**Calculated minimum direct gap and electron affinity of films that contain oxygen**

For 9 films that contain oxygen, the minimum direct gap and electron affinity were obtained from PBE+D3 calculations carried out with SIESTA, and the results are collected in the following table. Before the calculations, the structures were relaxed with PBEsol.

```
crystal,crystal structure,film,minimum direct gap (eV),electron affinity (eV)
SiGeO4(001),P-42_1m,16.7 Å,0.8,5.384
AlGaO3(11-20),R3c,7.3 Å,2.3,4.732
AlInCdO4(11-20),R3m,8.3 Å,1.3,4.551
MgZn2CdO4(11-20),P3m1,6.6 Å,1.6,4.024
ZnSnO3(0001),R-3,4.7 Å,2.8,3.777
Li2ZnGeO4(010),C2/m,4.4 Å,1.6,3.635
LaAlO3(11-20),R-3c,10.7 Å,3.7,2.420
LaBO3(010),Pnma,5.1 Å,3.8,2.262
MgSiO3(001),C2/c,4.9 Å,3.4,2.209
```

At the upper end of the range of electron affinities stands SiGeO4(001) with 5.384 eV, and at the lower end MgSiO3(001) with 2.209 eV. A larger electron affinity is usually accompanied by a smaller minimum direct gap in this table. An exception is AlGaO3(11-20) compared with MgZn2CdO4(11-20). Its electron affinity is larger: 4.732 eV versus 4.024 eV. Its minimum direct gap is larger: 2.3 eV versus 1.6 eV.